Computed density and band gap for a set of crystals that contain iodine

The table below lists the density and band gap of 9 crystals that contain iodine, all calculated with r2SCAN in the unnamed code.

| crystal | structure | density (g/cm³) | band gap (eV) |
|---|---|---|---|
| Cs3KI2Cl2 | I4/mmm | 3.20 | 4.7 |
| CsKICl | P4/mmm | 2.93 | 4.5 |
| In2Tl2IBr2Cl | P4mm | 5.99 | 1.8 |
| Cs2V2I3Br3 | P-6m2 | 4.39 | 1.7 |
| Cs2TiI5Br | I4mm | 4.44 | 1.1 |
| Cu3IBr2 | P-3m1 | 6.41 | 0.3 |
| MgHf2IN3 | P4/mmm | 8.71 | 0.0 |
| Cs2AuSbI6 | P4/mmm | 5.15 | 0.0 |
| Ag2I3 | R-3c | 6.14 | 0.0 |

Of the crystals in the table, MgHf2IN3 has the highest density, at 8.71 g/cm³, and CsKICl the lowest, at 2.93 g/cm³. As a rule, crystals with a higher density tend to have a smaller band gap, though the tendency is not strict. A counterexample is provided by In2Tl2IBr2Cl and Cs2TiI5Br. With a density of 5.99 g/cm³, In2Tl2IBr2Cl lies above Cs2TiI5Br at 4.44 g/cm³, but its band gap, at 1.8 eV, is larger than the 1.1 eV found for Cs2TiI5Br. Another case is Cu3IBr2 compared with Cs2AuSbI6. Although Cu3IBr2 has a higher density (6.41 g/cm³ versus 5.15 g/cm³), its band gap (0.3 eV) is larger than that of Cs2AuSbI6 (0.0 eV). A useful split is between the 5 crystals that contain caesium and the others. The mean density is 4.02 g/cm³ for the former and 6.81 g/cm³ for the latter. A word of caution is in order. Such calculations do not establish that all of these crystals can be made, and some exist only on paper.